Computed values for films that contain sodium: electron affinity and band gap

The following table gives calculated values for 8 films that contain sodium: the electron affinity and band gap, obtained with PBE0@PBE in GPAW. The crystal structures were relaxed beforehand with r2SCAN.

| crystal | crystal structure | film | electron affinity (eV) | band gap (eV) |
|---|---|---|---|---|
| NaInSe2(11-20) | R-3m | 9.9 Å | 3.4 | 2.563 |
| NaNbO3(11-20) | R3c | 5.5 Å | 1.4 | 5.901 |
| NaSnP(11-20) | P6_3mc | 9.8 Å | 3.2 | 1.223 |
| Na3BrCl2(110) | I4/mmm | 8.6 Å | 1.2 | 6.663 |
| NaIO4(001) | I4_1/a | 11.7 Å | 4.9 | 5.073 |
| NaNO2(010) | Imm2 | 13.6 Å | 3.3 | 4.635 |
| Na2PtH6(110) | Fm-3m | 10.2 Å | 1.9 | 5.401 |
| NaCl(001) | rock salt | 11.2 Å | 1.0 | 7.132 |

As a tendency, a larger electron affinity goes with a smaller band gap. A few crystals may depart from it. The trend does not hold for NaIO4(001) and NaSnP(11-20). Although NaIO4(001) has the larger electron affinity, 4.9 eV compared with 3.2 eV, its band gap of 5.073 eV is larger than that of NaSnP(11-20), 1.223 eV. The electron affinity ranges from 1.0 eV for NaCl(001) to 4.9 eV for NaIO4(001).